Calculated net spin moment per atom and density of states near the Fermi level for sheets that contain tellurium

Calculations with rev-vdW-DF2 in VASP give the net spin moment per atom and density of states near the Fermi level of the 10 sheets that contain tellurium shown in the table.

| crystal | form | net moment per atom (μB) | DOS within 0.2 eV of the Fermi level (states/eV per atom) |
|---|---|---|---|
| HfVTe4 | single layer | 0.239 | 0.55 |
| MnNiTe2 | single layer | 0.852 | 0.56 |
| MnFeTe2 | 4 layers | 0.951 | 0.53 |
| FeBiSbTe4 | single layer | 0.555 | 0.73 |
| MnGe2Te4 | 2 layers | 0.437 | 0.47 |
| TiCrTe4 | single layer | 0.428 | 0.41 |
| CoSb2Te4 | single layer | 0.151 | 0.43 |
| CrTe2 | 4 layers | 0.807 | 0.55 |
| TaCrTe4 | 2 layers | 0.457 | 0.33 |
| Mn2P2Te3S3 | single layer | 0.876 | 0.35 |

Knowing the net spin moment per atom of a crystal in this table says little about its density of states near the Fermi level. Of all entries, FeBiSbTe4 has the highest density of states near the Fermi level (0.73 states/eV per atom) and TaCrTe4 the lowest (0.33 states/eV per atom).